We worked through 16 films that contain tin in VASP 6.6.1, computing the band gap, work function, mean nearest-neighbour distance and density of states near the Fermi level of each with r2SCAN, and the results went into the table below.

| crystal | crystal structure | film | band gap (eV) | work function (eV) | mean nearest-neighbour distance (Å) | DOS within 0.2 eV of the Fermi level (states/eV per atom) |
|---|---|---|---|---|---|---|
| PdSn4(110) | Ccce | 5.6 Å | 0.000 | 4.50 | 2.6951 | 0.4 |
| Pd3Sn10Pb2(110) | – | 8 Å, Pb at the surface | 0.000 | 3.95 | 2.7005 | 0.4 |
| LiMgPdSn(110) | F-43m | 4.5 Å | 0.000 | 3.81 | 2.6850 | 0.4 |
| AuSn(110) | CsCl type | 14.8 Å | 0.000 | 4.38 | 2.9682 | 0.4 |
| CuAgSn(001) | I4/mmm | 12.6 Å | 0.000 | 4.37 | 2.7043 | 0.3 |
| PtSn(10-10) | NiAs type | 7.1 Å | 0.000 | 4.46 | 2.6869 | 0.5 |
| Ni3Sn2Bi2(001) | C2/m | 10.5 Å | 0.000 | 4.23 | 2.5714 | 0.5 |
| SnC(11-20) | R-3m | 7.1 Å | 0.000 | 4.05 | 1.8117 | 0.2 |
| Ni3Sn4(110) | C2/m | 11.4 Å | 0.000 | 4.53 | 2.5443 | 0.6 |
| Ni3Sn(111) | Cu3Au type | 4.2 Å | 0.000 | 4.69 | 2.4701 | 1.6 |
| PdSn(001) | Pnma | 12.6 Å | 0.000 | 4.29 | 2.6684 | 0.4 |
| Ag2PdSn(100) | Pmmn | 4.7 Å | 0.000 | 4.28 | 2.7131 | 0.5 |
| Ag2Pd3Sn(010) | C2/m | 8.3 Å | 0.000 | 4.56 | 2.7401 | 0.4 |
| Si2GeSnC2(100) | I-4m2 | 6.9 Å | 0.000 | 4.58 | 2.0031 | 0.2 |
| NiAg2Sn(100) | P4/nmm | 8.4 Å | 0.000 | 4.41 | 2.6450 | 0.4 |
| AuSn4(110) | Ccce | 8.6 Å | 0.000 | 4.21 | 2.8057 | 0.4 |

We looked for a link between mean nearest-neighbour distance and work function and, for these crystals, did not find a clear one.